## Table of band gaps for crystals that contain chlorine

Here we collect the band gaps of 13 crystals that contain chlorine. The values come from calculations with r2SCAN, run in GPAW 26.7.0. The crystal structures had been relaxed with rev-vdW-DF2 before these calculations. The mean atomic mass comes from the chemical formula, not from the calculations.

```
crystal,structure,mean atomic mass (u),band gap (eV)
WMoCl4O4,Pm,48.56,2.2
Sn4AsS2Cl,Pm,81.17,0.2
FeCl2,CdI2 type,42.25,0.0
Ti2I3Cl3,Amm2,72.85,0.0
TlAuAsCl,P3m1,127.93,0.0
CdPb2Cl6,P3m1,82.17,3.2
SnPbCl4,P2/m,77.95,2.5
Tl2ICl,Amm2,142.78,1.9
MnCl2,C2/m,41.95,3.0
CoBr2Cl,Cmcm,63.55,1.2
TaCrAs2Cl2,P-6m2,75.61,0.0
Ru2I3Cl3,Amm2,86.15,0.0
CoCl3,P6_3/mcm,41.32,1.4
```

There is no clear trend between the band gap and the mean atomic mass among these crystals. The 3 crystals that contain arsenic have a mean band gap of 0.1 eV. The others have a mean of 1.5 eV.